### Formation energy and effective hole mass, crystals of space group P3m1

11 crystals of space group P3m1. Columns: formation energy and effective hole mass. Values calculated with r2SCAN, run in VASP.

```
crystal,formation energy (eV/atom),hole mass (mₑ)
CaZn2O3,-2.0361,1.181
YScAlN3,-1.7302,0.432
BaTiS3,-1.5665,0.978
Cs2Ta2Se3S3,-1.2647,0.938
ScGa2BN4,-0.7590,0.805
Cd8TeSe4S3,-0.7330,0.311
Al3GaIn4N8,-0.6612,0.436
Mg3Hg3Te5Se,-0.6493,0.211
ZnCdTe2,-0.5396,0.261
AlGa4InP6,-0.4999,0.356
AlIn5As2P4,-0.4069,0.217
```

AlIn5As2P4 has the highest formation energy in the table, -0.4069 eV/atom. CaZn2O3 has the lowest, -2.0361 eV/atom. Where the formation energy is higher, the effective hole mass is mostly smaller. Exception: Cs2Ta2Se3S3 has the higher formation energy (-1.2647 eV/atom vs -1.7302 eV/atom for YScAlN3), but its effective hole mass is larger (0.938 mₑ vs 0.432 mₑ). Averaged over the 3 crystals that contain indium, the formation energy is -0.5227 eV/atom. Over the rest it is -1.1598 eV/atom.